Listed below are 18 crystals of space group I-4 that contain sulfur together with their minimum direct gaps, as calculated with HSE06 in the unnamed plane-wave code. Before these calculations, all structures were relaxed with r2SCAN. The mean atomic mass is not a result of the calculations. It follows directly from the chemical formula. Calculations of this kind do not tell us whether all of these crystals can be made, and some of them exist only on paper.

| crystal | minimum direct gap (eV) | mean atomic mass (u) |
|---|---|---|
| AlAgSiS4 | 4.26 | 42 |
| Li2BeSnS4 | 3.66 | 34 |
| NaGaSnS4 | 3.48 | 49 |
| Na2BeSnS4 | 3.45 | 38 |
| ZnCu2SiS4 | 2.99 | 44 |
| AlGaAg2S4 | 2.71 | 55 |
| HfSnS4 | 2.70 | 71 |
| GaAgSnS4 | 2.60 | 61 |
| ZrSnS4 | 2.55 | 56 |
| Al2CuAuS4 | 2.53 | 55 |
| TiSnS4 | 2.26 | 49 |
| BeAg2SnS4 | 2.08 | 59 |
| Cu2GePbS4 | 2.05 | 67 |
| ZnCu2GeS4 | 1.91 | 49 |
| GaAuSnS4 | 1.88 | 73 |
| MgCu2SnS4 | 1.51 | 50 |
| BeAu2SnS4 | 0.94 | 81 |
| In2CuAuS4 | 0.82 | 77 |

As a rule, crystals with a higher mean atomic mass tend to have a smaller minimum direct gap, though the tendency is not strict. A counterexample is provided by HfSnS4 and ZnCu2GeS4. With a mean atomic mass of 71 u, HfSnS4 lies above ZnCu2GeS4 at 49 u, but its minimum direct gap, at 2.70 eV, is larger than the 1.91 eV found for ZnCu2GeS4. The minimum direct gap spans a range from 0.82 eV for In2CuAuS4 to 4.26 eV for AlAgSiS4. In the series TiSnS4 2.26 eV, ZrSnS4 2.55 eV, HfSnS4 2.70 eV, only one element changes, moving down a group of the periodic table, and the minimum direct gap rises at every step.